## Table of ionisation energy, surface energy relative to the bulk and H2 and electron affinity: films that contain silicon

For 10 films that contain silicon, ionisation energy, surface energy relative to the bulk and H2 and electron affinity were calculated with PBEsol, using VASP. The table gives the results.

| crystal | crystal structure | film | ionisation energy (eV) | surface energy against bulk and H2 (J/m²) | electron affinity (eV) |
|---|---|---|---|---|---|
| SiC(10-10) | P6_3mc | 10.7 Å, H-capped | 4.97 | 0.0 | 2.52 |
| Si5Sn(010) | Imm2 | 17.8 Å, H-capped | 4.26 | 0.2 | 3.85 |
| Si2Ge(11-20) | P3m1 | 7.8 Å, H-capped | 4.62 | 0.2 | 3.49 |
| SiSn(010) | Cm | 6.3 Å, H-capped | 4.67 | 0.2 | 3.48 |
| SiGe3(10-10) | P6_3mc | 6.9 Å, H-capped | 4.53 | 0.3 | 3.57 |
| SiGe2Sn3(11-20) | P3m1 | 4.3 Å, H-capped | 4.97 | 0.3 | 3.37 |
| Si2Ge3Sn(100) | I-4m2 | 8.1 Å, H-capped | 4.35 | 0.3 | 3.55 |
| Si7Sn(010) | Cmm2 | 19.0 Å, H-capped | 4.24 | 0.4 | 3.97 |
| SiGe(001) | C2/c | 11.1 Å, H-capped | 4.80 | 0.4 | 3.74 |
| SiGeSn(110) | C2/m | 7.9 Å, H-capped | 4.93 | 0.4 | 3.34 |

Crystals with a larger electron affinity mostly have a lower ionisation energy. SiGe(001) and Si2Ge(11-20) go against this. SiGe(001) has the larger electron affinity (3.74 eV against 3.49 eV), yet its ionisation energy is higher: 4.80 eV against 4.62 eV.